This table collects the maximum gap near the Fermi level and substitution energy of 8 point defects in crystals that contain germanium. The values come from PBE calculations carried out in ABINIT.

```
crystal   crystal structure                      defect  max. gap near the Fermi level (eV)  substitution energy (eV)
GeSiC2                P-4m2  Bi-doped, cell of 32 atoms                                1.43                     4.514
Si2GeN4                  P1  Sb-doped, cell of 28 atoms                                1.90                     4.003
Si3Ge3N8                P-6   C-doped, cell of 28 atoms                                1.20                     3.285
Si5GeN8                  Pm   C-doped, cell of 28 atoms                                2.13                     3.033
Si5GeC6                P3m1   B-doped, cell of 48 atoms                                1.31                     1.606
Ge2SiN4                  Cc  Ga-doped, cell of 28 atoms                                2.35                     0.602
Si14GeSn              P-42m  As-doped, cell of 32 atoms                                0.30                     0.526
Si3GeO8                P2/m  Al-doped, cell of 48 atoms                                3.80                    -2.607
```

Sorting by substitution energy gives no consistent order in maximum gap near the Fermi level. At the two ends of the range in substitution energy stand Bi-doped GeSiC2, with 4.514 eV, and Al-doped Si3GeO8, with -2.607 eV.

Only neutral defects are considered. The pure elements serve as the reservoir for exchanged atoms.